# The mean nearest-neighbour distance and product of resistivity and mean free path of crystals that contain germanium

Calculations with PBEsol in the unnamed plane-wave code yield the mean nearest-neighbour distance and product of resistivity and mean free path for 7 crystals that contain germanium. These values make up the table.

```
crystal	mean nearest-neighbour distance (Å)	resistivity × mean free path (×10⁻¹⁶ Ω m²)
SrPd2Ge2 (I4/mmm)	2.68	10.79
Pd4SiGe (P4/mmm)	2.46	11.08
Mo2GeC (P-6m2)	2.30	14.21
HfTaV2Ge2 (P4mm)	2.59	16.52
NbWSi2Ge2 (Cmmm)	2.67	17.61
NbWSi3Ge (P4mm)	2.63	22.71
Ni3Ge (Cu3Au type)	2.49	25.42
```

The product of resistivity and mean free path and the mean nearest-neighbour distance show no clear relation in this table. The mean nearest-neighbour distance ranges from 2.30 Å for Mo2GeC to 2.68 Å for SrPd2Ge2.